# Table of density and mean nearest-neighbour distance for crystals of space group Imm2 that contain selenium

This table gives density and mean nearest-neighbour distance for 7 crystals of space group Imm2 that contain selenium. They were computed in Quantum ESPRESSO at the rev-vdW-DF2 level. The mean atomic mass is taken from the formula rather than from the calculations.

| crystal | density (g/cm³) | mean nearest-neighbour distance (Å) | mean atomic mass (u) |
|---|---|---|---|
| As4TeSeS4 | 3.924 | 2.381 | 63 |
| Mo2Se3S | 6.408 | 2.493 | 77 |
| Nb2WMoSe8 | 7.125 | 2.572 | 91 |
| Mo2Te3Se | 7.388 | 2.673 | 109 |
| Ta2WMoSe8 | 8.249 | 2.571 | 106 |
| TaW3Se8 | 9.027 | 2.552 | 114 |
| WTeSe | 9.230 | 2.609 | 130 |

At 9.230 g/cm³, the density of WTeSe is the highest in the table. The lowest is that of As4TeSeS4, at 3.924 g/cm³. The mean atomic mass and the density tend to rise together: a higher mean atomic mass usually goes with a higher density. Mo2Te3Se and Ta2WMoSe8 go against this tendency. The mean atomic mass of Mo2Te3Se is higher (109 u against 106 u), yet its density is lower: 7.388 g/cm³ against 8.249 g/cm³. Mo2Te3Se is less dense than Ta2WMoSe8 even with heavier atoms. Density equals mean atomic mass over volume per atom, and the atoms of Mo2Te3Se occupy more space (24.49 Å³ against 21.36 Å³). That volume difference is the cause. The 4 crystals that contain tungsten have a mean density of 8.408 g/cm³, the others one of 5.907 g/cm³.